This table holds calculated gap between filled and empty levels and defect formation energy for 11 oxygen interstitials in crystals that contain silicon. The method is PBE, the program Quantum ESPRESSO 7.5.

```
crystal	crystal structure	defect	gap between filled and empty levels (eV)	defect formation energy (eV)
Si5PbC6	P3m1	O interstitial, cell of 37 atoms	0.1	0.27
Si	P6_3/mmc	O interstitial, cell of 37 atoms	0.4	-2.48
Si4Sn	Cm	O interstitial, cell of 31 atoms	0.6	-2.90
SiC	P6_3mc	O interstitial, +4.5% biaxial strain in the (0001) plane, cell of 33 atoms	1.5	0.42
SnSiO4	P2_1	O interstitial, cell of 25 atoms	1.7	1.36
Si3Ge3N8	R3	O interstitial, cell of 29 atoms	2.5	0.86
Al2SiO5	Pnnm	O interstitial, cell of 33 atoms	3.0	2.26
Mg4SiGeO8	P3m1	O interstitial, cell of 29 atoms	3.1	1.85
YScSi2O7	C2	O interstitial, cell of 34 atoms	3.4	1.78
ZrHfSi2O8	I-4m2	O interstitial, cell of 37 atoms	3.9	2.54
Hf2SiGeO8	I-4	O interstitial, cell of 25 atoms	4.4	2.52
```

As a rule, where the defect formation energy is higher, the gap between filled and empty levels is larger too. One exception is the O interstitial in Si5PbC6. Its defect formation energy is higher than that of the O interstitial in Si4Sn, 0.27 eV against −2.90 eV, but its gap between filled and empty levels is smaller, 0.1 eV against 0.6 eV. The highest defect formation energy in the table belongs to the O interstitial in ZrHfSi2O8, 2.54 eV, the lowest to the O interstitial in Si4Sn, −2.90 eV. Defect energies are for neutral defects, with atoms exchanged with the pure elements.